We calculate the band gap and effective electron mass of 13 crystals that contain molybdenum with GLLB-SC, running GPAW 26.7.0, and collect the results in this table. All structures use geometries that rev-vdW-DF2 relaxed beforehand.

| crystal | structure | band gap (eV) | electron mass (mₑ) |
|---|---|---|---|
| W3MoTe3Se5 | P3m1 | 0.801 | 0.468 |
| W2Mo2Te7Se | P3m1 | 0.810 | 0.583 |
| Mo4Te5S3 | Pm | 0.858 | 0.613 |
| WMoTe3S | Pm | 0.876 | 0.635 |
| WMo3Te6Se2 | Pmm2 | 0.951 | 0.664 |
| MoTeSe | C2/m | 1.163 | 0.576 |
| MoTe2 | R3m | 1.212 | 0.546 |
| Mo4Se5S3 | Pm | 1.256 | 0.611 |
| MoSiH4N2 | Amm2 | 2.506 | 1.798 |
| MoSiBr4N2 | Amm2 | 2.801 | 1.350 |
| MoSiN2Cl4 | Amm2 | 3.136 | 1.515 |
| MoO3 | Pnma | 3.338 | 1.094 |
| CdMoTeO6 | P-42_1m | 4.717 | 1.835 |

The table's largest effective electron mass belongs to CdMoTeO6 (1.835 mₑ), its smallest to W3MoTe3Se5 (0.468 mₑ). In most cases, a crystal whose effective electron mass is larger also has a larger band gap. Compare Mo4Te5S3 with MoTe2: Mo4Te5S3 has a larger effective electron mass (0.613 mₑ against 0.546 mₑ), and still its band gap is smaller (0.858 eV against 1.212 eV).